We consider 9 sheets that contain chlorine. Their layer spacing and band gap were calculated at the r2SCAN+rVV10 level with the unnamed code and are listed in the table.

<table>
<tr><th>crystal</th><th>form</th><th>layer spacing (Å)</th><th>band gap (eV)</th></tr>
<tr><td>LiBiBr2Cl2</td><td>2 layers</td><td>4.986</td><td>3.21</td></tr>
<tr><td>CrCl3</td><td>2 layers</td><td>5.769</td><td>2.51</td></tr>
<tr><td>NiIClO8</td><td>2 layers</td><td>7.189</td><td>1.81</td></tr>
<tr><td>CrClO</td><td>3 layers</td><td>7.704</td><td>1.58</td></tr>
<tr><td>CoCl2</td><td>3 layers</td><td>5.725</td><td>1.52</td></tr>
<tr><td>TiAsCl</td><td>2 layers</td><td>6.082</td><td>0.80</td></tr>
<tr><td>MnCl3</td><td>2 layers</td><td>5.833</td><td>0.52</td></tr>
<tr><td>MnCrAl2Cl4O4</td><td>2 layers</td><td>7.805</td><td>0.42</td></tr>
<tr><td>Ti2BrN2Cl</td><td>3 layers</td><td>8.083</td><td>0.15</td></tr>
</table>

The band gap ranges from 0.15 eV for Ti2BrN2Cl to 3.21 eV for LiBiBr2Cl2. As a rule, though not without exceptions, the crystals with the larger band gaps show the smaller layer spacings. An example that departs from the trend is CrClO. Its band gap of 1.58 eV lies above the 0.52 eV of MnCl3, yet its layer spacing is larger: 7.704 Å against 5.833 Å. The tendency likewise fails for NiIClO8 and CoCl2. At 1.81 eV, the band gap of NiIClO8 is larger than the 1.52 eV of CoCl2, while its layer spacing, at 7.189 Å, is larger than that of CoCl2 (5.725 Å).